Minimum optical phonon frequency, volume per atom, formation energy and density of selected crystals of space group Cmmm that contain sulfur

Using CP2K at the PBE level, the minimum optical phonon frequency, volume per atom, formation energy and density were obtained for 6 crystals of space group Cmmm that contain sulfur. They are listed below.

| crystal | min. optical phonon at Γ (cm⁻¹) | volume per atom (Å³) | formation energy (eV/atom) | density (g/cm³) |
|---|---|---|---|---|
| ZrSnS4 | -61 | 23.91 | -0.83 | 3.9 |
| Nb2S5 | -107 | 24.75 | -0.65 | 3.3 |
| SnPb7Se4S4 | -96 | 28.36 | -0.53 | 7.4 |
| TaAsS4 | -126 | 21.57 | -0.43 | 4.9 |
| Ge4SeS3 | -126 | 20.86 | -0.24 | 4.6 |
| GeSnS4 | -104 | 22.60 | -0.02 | 3.9 |

On the whole, the minimum optical phonon frequency is higher where the volume per atom is larger. The tendency does not hold for Nb2S5 and ZrSnS4. Although Nb2S5 has the larger volume per atom of the two (24.75 Å³, 23.91 Å³), its minimum optical phonon frequency of -107 cm⁻¹ is lower than the -61 cm⁻¹ of ZrSnS4.

With PBE, volumes generally come out a little too large, so the densities are slightly too low. A negative frequency in the table stands for an imaginary phonon mode, so the structure is not stable in the form considered.